# Point defects in crystals that contain hafnium compared by change in volume per atom, maximum gap near the Fermi level and distance to the site's neighbours

Here we look at 17 point defects in crystals that contain hafnium. For each one, the change in volume per atom, maximum gap near the Fermi level and distance to the site's neighbours were computed with PBEsol, using VASP 6.6.1, and the results are collected in the table.

```json
[
  {"crystal": "HfSnS4", "crystal structure": "Imma", "defect": "Ga-doped, cell of 24 atoms", "change in volume (%)": -2.4, "max. gap near the Fermi level (eV)": 0.32, "mean distance to neighbours (Å)": 2.495},
  {"crystal": "Sr3HfTi2O9", "crystal structure": "P-3m1", "defect": "Ni-doped, cell of 30 atoms", "change in volume (%)": -2.4, "max. gap near the Fermi level (eV)": 1.22, "mean distance to neighbours (Å)": 1.881},
  {"crystal": "Li2HfPbSe4", "crystal structure": "Pmm2", "defect": "Sb-doped, cell of 32 atoms", "change in volume (%)": -1.9, "max. gap near the Fermi level (eV)": 0.49, "mean distance to neighbours (Å)": 2.723},
  {"crystal": "SrHfO3", "crystal structure": "I4/mcm", "defect": "Ca-doped, cell of 30 atoms", "change in volume (%)": -0.9, "max. gap near the Fermi level (eV)": 4.13, "mean distance to neighbours (Å)": 2.666},
  {"crystal": "Hf2SiGeO8", "crystal structure": "I-4", "defect": "Nb-doped, cell of 24 atoms", "change in volume (%)": -0.6, "max. gap near the Fermi level (eV)": 3.03, "mean distance to neighbours (Å)": 2.165},
  {"crystal": "Zr3HfO8", "crystal structure": "Pmm2", "defect": "Sc-doped, cell of 24 atoms", "change in volume (%)": -0.2, "max. gap near the Fermi level (eV)": 4.05, "mean distance to neighbours (Å)": 2.090},
  {"crystal": "HfSiO4", "crystal structure": "I4_1/amd", "defect": "Sc-doped, cell of 36 atoms", "change in volume (%)": 0.3, "max. gap near the Fermi level (eV)": 5.26, "mean distance to neighbours (Å)": 2.213},
  {"crystal": "HfTiO4", "crystal structure": "I-4m2", "defect": "Zr-doped, cell of 30 atoms", "change in volume (%)": 0.3, "max. gap near the Fermi level (eV)": 2.25, "mean distance to neighbours (Å)": 2.072},
  {"crystal": "HfTiAl4O10", "crystal structure": "Amm2", "defect": "10% N", "change in volume (%)": 0.4, "max. gap near the Fermi level (eV)": 2.35, "mean distance to neighbours (Å)": 2.080},
  {"crystal": "HfO2", "crystal structure": "P2_1/c", "defect": "12.5% Zr", "change in volume (%)": 0.4, "max. gap near the Fermi level (eV)": 3.87, "mean distance to neighbours (Å)": 2.148},
  {"crystal": "HfSiC2", "crystal structure": "R3m", "defect": "Al-doped, cell of 48 atoms", "change in volume (%)": 0.4, "max. gap near the Fermi level (eV)": 0.70, "mean distance to neighbours (Å)": 2.066},
  {"crystal": "Hf3TiO8", "crystal structure": "I-42m", "defect": "Ta-doped, cell of 24 atoms", "change in volume (%)": 0.6, "max. gap near the Fermi level (eV)": 3.32, "mean distance to neighbours (Å)": 1.938},
  {"crystal": "HfTi3O8", "crystal structure": "Cm", "defect": "12.5% N", "change in volume (%)": 1.6, "max. gap near the Fermi level (eV)": 0.69, "mean distance to neighbours (Å)": 1.925},
  {"crystal": "HfSi4GeN8", "crystal structure": "F-43m", "defect": "12.5% O", "change in volume (%)": 1.7, "max. gap near the Fermi level (eV)": 2.00, "mean distance to neighbours (Å)": 2.021},
  {"crystal": "HfSi2SnO8", "crystal structure": "I-4m2", "defect": "Ga-doped, cell of 36 atoms", "change in volume (%)": 1.7, "max. gap near the Fermi level (eV)": 2.75, "mean distance to neighbours (Å)": 1.808},
  {"crystal": "HfCoBi", "crystal structure": "half-Heusler", "defect": "Ru-doped, cell of 24 atoms", "change in volume (%)": 1.8, "max. gap near the Fermi level (eV)": 0.72, "mean distance to neighbours (Å)": 2.707},
  {"crystal": "HfPN3", "crystal structure": "Amm2", "defect": "Ge-doped, cell of 30 atoms", "change in volume (%)": 2.2, "max. gap near the Fermi level (eV)": 0.92, "mean distance to neighbours (Å)": 1.872}
]
```

Plotting maximum gap near the Fermi level against distance to the site's neighbours for these crystals would give no clear trend. Even with nearly equal distance to the site's neighbours, at 2.090 Å for Sc-doped Zr3HfO8 and 2.066 Å for Al-doped HfSiC2, the two crystals differ clearly in maximum gap near the Fermi level, which is 4.05 eV and 0.70 eV.